Calculated work function, mean nearest-neighbour distance, density of states near the Fermi level and surface energy for films that contain rhodium

The 7 films that contain rhodium in this table are compared by work function, mean nearest-neighbour distance, density of states near the Fermi level and surface energy. The calculations used PBEsol and were run in SIESTA.

| crystal | crystal structure | film | work function (eV) | mean nearest-neighbour distance (Å) | DOS within 0.2 eV of the Fermi level (states/eV per atom) | surface energy (J/m²) |
|---|---|---|---|---|---|---|
| Al2NiRh(110) | P4/mmm | 4.2 Å | 4.7 | 2.4873 | 0.5 | 2.136 |
| Cu2Rh(001) | I4/mmm | 16.4 Å | 4.4 | 2.5306 | 1.1 | 2.215 |
| PtRh(11-20) | R-3m | 5.4 Å | 5.0 | 2.6061 | 2.0 | 2.798 |
| RhPb(10-10) | P6/mmm | 11.4 Å | 3.9 | 2.7568 | 0.6 | 1.310 |
| BaRh2As2(101) | I4/mmm | 11.5 Å | 3.9 | 2.5853 | 0.5 | 1.022 |
| RhRu5(100) | C2/m | 13.1 Å | 5.1 | 2.6053 | 1.3 | 3.114 |
| La2CdRh2(100) | P4/mbm | 11.4 Å | 2.1 | 2.7796 | 0.6 | 1.288 |

With some exceptions, the crystals with larger work functions are also those with higher surface energies. Compare Al2NiRh(110) (work function 4.7 eV, surface energy 2.136 J/m²) with Cu2Rh(001) (work function 4.4 eV, surface energy 2.215 J/m²). The work function is larger for Al2NiRh(110), but the surface energy is lower, contrary to the tendency. Of the crystals listed, RhRu5(100) has the highest surface energy, 3.114 J/m², and BaRh2As2(101) has the lowest, 1.022 J/m².